**Calculated volume per atom and formation energy across crystals that contain tungsten**

Using PET-OMAD-S in UPET 0.3.1, we calculated the volume per atom and formation energy of 13 crystals that contain tungsten, and the results are listed below. For mean atomic mass, the formula is all that is needed, so this column is not a calculated property. Not every crystal here is necessarily makeable, and these calculations cannot settle that. Some exist only on paper.

| crystal | volume per atom (Å³) | mean atomic mass (u) | formation energy (eV/atom) |
|---|---|---|---|
| PtRuW2 (Pmm2) | 14.77 | 166 | -0.13 |
| TaNbW2 (F-43m) | 16.51 | 160 | -0.05 |
| WBiP (Pmn2_1) | 20.47 | 141 | 0.27 |
| TaRuWMo (F-43m) | 15.43 | 140 | -0.10 |
| Ru3W (P6_3/mmc) | 13.86 | 122 | -0.08 |
| Rb3W (Fm-3m) | 39.67 | 110 | 2.06 |
| Ta2WCN2 (Pm) | 11.20 | 98 | -0.72 |
| Nb2W2Si3Ge (Pmm2) | 15.41 | 89 | -0.24 |
| TaWSi3Ge (Amm2) | 14.24 | 87 | -0.36 |
| TaW4Si9Ge (I4mm) | 13.72 | 83 | -0.41 |
| TaWSi4 (P4/mmm) | 13.87 | 80 | -0.47 |
| NbWCN (P-6m2) | 12.10 | 76 | -0.43 |
| Al10WMo (P312) | 15.12 | 46 | -0.19 |

On the whole, formation energy and volume per atom go together here: where the formation energy is higher, the volume per atom is usually larger too. Exceptions exist. For Ru3W, the formation energy is -0.08 eV/atom and the volume per atom 13.86 Å³, for Nb2W2Si3Ge they are -0.24 eV/atom and 15.41 Å³, so the formation energy of Ru3W is higher while its volume per atom is smaller. TaW4Si9Ge also breaks the pattern relative to TaWSi4. With -0.41 eV/atom, its formation energy is higher than the -0.47 eV/atom of TaWSi4, while its volume per atom is smaller, at 13.72 Å³ compared with 13.87 Å³. The highest formation energy in the table belongs to Rb3W (2.06 eV/atom). The lowest formation energy belongs to Ta2WCN2 (-0.72 eV/atom).